For 9 crystals of space group P4mm I have put together the maximum zone-centre phonon frequency without LO shift and birefringence below. None of these numbers are measured. They come from PBEsol calculations run in Quantum ESPRESSO.

| crystal | max. phonon at Γ, no LO shift (cm⁻¹) | birefringence, extraordinary less ordinary index |
|---|---|---|
| Sr2H2BrCl | 935.0 | 0.003 |
| CsNbO3 | 854.6 | -0.296 |
| RbNbO3 | 849.4 | -0.356 |
| Sr2ZrTiO6 | 789.8 | -0.070 |
| Ba2HfTiO6 | 758.8 | -0.076 |
| BaSrTi2O6 | 757.1 | -0.090 |
| LiNbO3 | 748.8 | -0.171 |
| SrHfO3 | 594.3 | -0.007 |
| SrTiO3 | 547.6 | -0.034 |

I could not find any clear connection between the birefringence and the maximum zone-centre phonon frequency without LO shift in these crystals. The maximum zone-centre phonon frequency without LO shift is highest for Sr2H2BrCl (935.0 cm⁻¹) and lowest for SrTiO3 (547.6 cm⁻¹).